The table lists the calculated density and maximum zone-centre phonon frequency without LO shift of 17 crystals of space group I-4, obtained with SevenNet-0 in SevenNet 0.13.0. The column for mean atomic mass reflects the formula alone, not the calculations.

| crystal | density (g/cm³) | mean atomic mass (u) | max. phonon at Γ, no LO shift (cm⁻¹) |
|---|---|---|---|
| TaOsAs2O8 | 7.5 | 54.08 | 750.4 |
| ZrHfSn2O8 | 7.5 | 52.93 | 690.0 |
| Zr2HfSiO8 | 6.5 | 43.08 | 791.6 |
| HfSi2GeO8 | 6.4 | 36.27 | 889.7 |
| ZrTiSn2O8 | 6.1 | 42.04 | 695.3 |
| LuYV2O8 | 5.7 | 41.15 | 787.9 |
| LiPbBO4 | 5.6 | 41.28 | 758.1 |
| AlIn4Sb5 | 5.2 | 109.51 | 265.2 |
| Zn4SiGeO8 | 4.8 | 35.02 | 854.9 |
| YV2AlO8 | 4.3 | 28.81 | 812.9 |
| Mg2SiSnN4 | 4.2 | 31.43 | 771.1 |
| BiAsO4 | 3.9 | 57.98 | 777.0 |
| AlCu2BS4 | 3.7 | 36.64 | 550.0 |
| LiGeBO4 | 3.5 | 22.05 | 862.5 |
| GaPO4 | 2.9 | 27.45 | 1002.2 |
| BeMoO4 | 2.3 | 28.16 | 979.5 |
| AlPO4 | 2.1 | 20.33 | 1083.2 |

Of the crystals listed, AlPO4 has the highest maximum zone-centre phonon frequency without LO shift (1083.2 cm⁻¹) and AlIn4Sb5 the lowest maximum zone-centre phonon frequency without LO shift (265.2 cm⁻¹). Crystals with a higher maximum zone-centre phonon frequency without LO shift generally have a lower mean atomic mass. Although the maximum zone-centre phonon frequency without LO shift of BiAsO4 is higher than that of AlCu2BS4 (777.0 cm⁻¹ against 550.0 cm⁻¹), its mean atomic mass is higher (57.98 u against 36.64 u). The comparison of Zr2HfSiO8 with Mg2SiSnN4 also runs counter to the tendency. The maximum zone-centre phonon frequency without LO shift of Zr2HfSiO8 is higher (791.6 cm⁻¹ against 771.1 cm⁻¹), while its mean atomic mass (43.08 u) is higher than that of Mg2SiSnN4 (31.43 u). The mean maximum zone-centre phonon frequency without LO shift is 838.2 cm⁻¹ for the 14 crystals that contain oxygen and 528.8 cm⁻¹ for the remainder.